Overview of density of states near the Fermi level and defect formation energy in hydrogen interstitials

This table collects calculated density of states near the Fermi level and defect formation energy for 10 hydrogen interstitials, obtained with PBEsol in the unnamed plane-wave code.

| crystal | crystal structure | defect | DOS within 0.4 eV of the Fermi level (states/eV per atom) | defect formation energy (eV) |
|---|---|---|---|---|
| ThAu | Cmcm | H interstitial, +1.5% biaxial strain in the (001) plane, cell of 25 atoms | 0.95 | −0.9 |
| ScC | rock salt | H interstitial, cell of 55 atoms | 0.68 | −0.8 |
| Ba2FeBiO6 | Fm-3m | H interstitial, cell of 31 atoms | 0.36 | −0.5 |
| TiVO4 | P-42_1m | H interstitial, cell of 25 atoms | 0.38 | −0.3 |
| ZrH2 | I4/mmm | H interstitial, cell of 25 atoms | 0.24 | 0.3 |
| W7Mo | C2/m | H interstitial, cell of 33 atoms | 0.50 | 0.7 |
| ZnAlIr4B4 | C2/m | H interstitial, cell of 31 atoms | 0.21 | 0.9 |
| Ge3Sn | P3m1 | H interstitial, cell of 37 atoms | 0.17 | 1.0 |
| SrZn2Sb2 | P-3m1 | H interstitial, cell of 31 atoms | 0.12 | 1.1 |
| NiSi | P2_13 | H interstitial, cell of 33 atoms | 0.37 | 1.4 |

Crystals with a higher density of states near the Fermi level mostly have a lower defect formation energy, though not without exception. The H interstitial in W7Mo has a higher density of states near the Fermi level than the H interstitial in Ba2FeBiO6 (0.50 states/eV per atom against 0.36 states/eV per atom), yet its defect formation energy is higher: 0.7 eV against −0.5 eV.

Likewise, the H interstitial in NiSi has a higher density of states near the Fermi level than the H interstitial in ZnAlIr4B4, with 0.37 states/eV per atom against 0.21 states/eV per atom, and yet the defect formation energy of the H interstitial in NiSi, at 1.4 eV, is higher than the value of 0.9 eV for the H interstitial in ZnAlIr4B4. The density of states near the Fermi level ranges from 0.12 states/eV per atom for the H interstitial in SrZn2Sb2 to 0.95 states/eV per atom for the H interstitial in ThAu.

Each defect is neutral, and its energy is defined by exchange of atoms with the pure elements.